For 15 crystals that contain oxygen, we calculated the mean nearest-neighbour distance and shear modulus with PET-OMat-S, using UPET, and collect the results here. The mean atomic mass column is taken from the formulas rather than computed.

```
crystal      structure  mean atomic mass (u)  mean nearest-neighbour distance (Å)  shear modulus (GPa)
TiV3O8            Pmmm                    27                               1.9360                  105
LuScAl4O8         C2/m                    33                               1.8898                   57
NiSnP2O8          C2/m                    31                               1.6209                   59
ScAlO3             R3c                    24                               1.9277                   97
NaLiMgMn3O8        R3m                    25                               1.9530                   51
Zr2HfSiO8        I-42m                    43                               1.8995                   48
CsYV2O6         P4/mmm                    42                               2.1043                   79
MnZnO2          Pmc2_1                    38                               2.0249                   34
V3O2F4          Pmn2_1                    29                               2.0110                   47
Ti3WO8            C2/m                    38                               1.9775                   83
WMoPb2O8           I-4                    69                               1.9471                   23
TiV2WO8           C2/m                    38                               1.9582                   91
Ag4WO4          I4/mmm                    75                               2.1271                   13
ZrHfTiMoO8          P2                    45                               2.0084                   42
BaNiSeO           Cmcm                    73                               2.3408                   27
```

In this set, the shear modulus is highest for TiV3O8 (105 GPa) and lowest for Ag4WO4 (13 GPa). Broadly, a higher shear modulus goes with a lower mean atomic mass in this set. Despite a shear modulus of 79 GPa, higher than the 47 GPa of V3O2F4, CsYV2O6 has a mean atomic mass of 42 u, which is higher than the 29 u of V3O2F4. Averaged over the 4 entries that contain vanadium, the shear modulus is 80 GPa. For the rest it is 49 GPa.